# Volume per atom and density across a set of crystals of two elements

The table below lists the volume per atom and density of 15 crystals of two elements, which I calculated with N12 in VASP 6.6.1. The mean atomic mass was not a result of the calculations but followed from the formula.

```
crystal  structure  volume per atom (Å³)  density (g/cm³)  mean atomic mass (u)
VO2         rutile                 9.552              4.8                    28
AlN            R3m                10.101              3.4                    20
Ti6C5         C2/m                10.615              4.9                    32
ZrO2      fluorite                10.712              6.4                    41
Ta6C5         C2/m                11.601             14.9                   104
ZrO2        rutile                12.561              5.4                    41
Zr6C5         C2/m                13.718              6.7                    55
Ga3Fe     P4_2/mnm                15.272              7.2                    66
AuRh        P4/mmm                15.446             16.1                   150
BeTe     NiAs type                18.574              6.1                    68
In2Ir       I4/mcm                19.592             11.9                   141
PtSb2         Pa-3                22.151             11.0                   146
PtBi2         Pa-3                25.645             13.2                   204
InSb          Pmna                26.896              7.3                   118
PbTe     rock salt                34.142              8.1                   167
```

PbTe had the largest volume per atom in the table (34.142 Å³), and VO2 had the smallest volume per atom (9.552 Å³). Crystals with a higher mean atomic mass mostly had a larger volume per atom as well. One exception was AuRh: its mean atomic mass was higher than that of InSb (150 u against 118 u), yet its volume per atom was smaller (15.446 Å³ against 26.896 Å³). Another exception was Ta6C5. Its mean atomic mass of 104 u was higher than the 55 u of Zr6C5, but its volume per atom, 11.601 Å³, was smaller than the 13.718 Å³ of Zr6C5.